# Calculated density, lattice parameter a and lattice parameter b of crystals of space group Pmmn that contain nitrogen

Below are 9 crystals of space group Pmmn that contain nitrogen with their density, lattice parameter a and lattice parameter b, each calculated with PBEsol using GPAW 26.7.0.

| crystal | density (g/cm³) | a (Å) | b (Å) |
|---|---|---|---|
| ScInN2 | 6.6 | 3.24 | 4.5637 |
| ZrHfN2 | 10.7 | 3.14 | 5.4172 |
| YAlN2 | 5.2 | 3.11 | 4.6930 |
| HfTiN2 | 10.1 | 3.04 | 5.2575 |
| HfNbN2 | 11.4 | 3.03 | 5.4507 |
| Ti2CN | 5.2 | 3.01 | 4.2491 |
| ScAlN2 | 4.2 | 3.01 | 4.3559 |
| HfMoN2 | 11.9 | 2.98 | 5.5224 |
| TiAl2N3 | 4.6 | 2.89 | 4.1039 |

The lattice parameter a is largest for ScInN2, with 3.24 Å, and smallest for TiAl2N3, with 2.89 Å. The lattice parameter b and the lattice parameter a do not show any clear connection across these crystals.